Each of the 9 films with (100) faces in the table was calculated with PBEsol using VASP, and the columns give their minimum direct gap and electron affinity.

| crystal | crystal structure | film | minimum direct gap (eV) | electron affinity (eV) |
|---|---|---|---|---|
| LaClO(100) | P4/nmm | 8.1 Å | 4.4 | 1.543 |
| BaSrCu2O3(100) | – | 13 Å, Sr at the surface | 1.8 | 2.281 |
| Sc3InN4(100) | I4/mmm | 6.8 Å | 1.3 | 2.748 |
| HfO2(100) | – | 10 Å, O at the surface | 4.1 | 3.089 |
| SiGeSn(100) | Ima2 | 4.1 Å, H-capped | 1.8 | 3.135 |
| SiGe2Sn(100) | Pmn2_1 | 6.2 Å, H-capped | 1.3 | 3.365 |
| Mg2SeS(100) | Pmmn | 3.8 Å | 1.9 | 3.475 |
| LiGaS2(100) | Pna2_1 | 13.1 Å | 2.5 | 3.612 |
| GaInO3(100) | C2/m | 6.3 Å | 2.0 | 4.858 |

No clear trend links the minimum direct gap to the electron affinity among the entries listed. Taking the 4 crystals that contain oxygen as one group and the rest as another, the mean minimum direct gap comes to 3.1 eV and 1.8 eV.